We start with a table of 13 crystals of space group I-42m. Its columns show the effective electron mass, maximum zone-centre phonon frequency without LO shift and minimum direct gap, each calculated with GPAW at the PBEsol level. Bear in mind that these calculations cannot show whether every one of these crystals can be made. Some of them exist only on paper.

```
crystal	electron mass (mₑ)	max. phonon at Γ, no LO shift (cm⁻¹)	minimum direct gap (eV)
AlCd2AgTe4	0.080	298.5	0.873
LiMg2AlSe4	0.209	358.1	2.732
AlCd2CuTe4	0.078	296.3	0.823
TiZnCu2S4	1.084	411.9	0.810
MgCd2HgSe4	0.070	281.1	0.632
NaAlCd2Te4	0.122	307.9	1.171
Rb2AlInSe4	0.236	347.4	2.114
MgGa2Se4	0.131	287.5	1.119
Na2CdSiS4	0.261	526.1	2.401
Al4SbAs2P	0.227	408.4	1.093
K2CdSiS4	0.286	518.9	2.176
Ga3AlAs4	0.047	354.9	0.746
TiAg4S4	0.899	391.0	1.651
```

The highest maximum zone-centre phonon frequency without LO shift in this table is that of Na2CdSiS4, 526.1 cm⁻¹, while the lowest is that of MgCd2HgSe4, 281.1 cm⁻¹. Broadly speaking, where the maximum zone-centre phonon frequency without LO shift is higher, the effective electron mass is larger as well. Compare Ga3AlAs4 with MgGa2Se4. Although Ga3AlAs4 has the higher maximum zone-centre phonon frequency without LO shift of the two (354.9 cm⁻¹ and 287.5 cm⁻¹), its effective electron mass of 0.047 mₑ is smaller than the 0.131 mₑ of MgGa2Se4.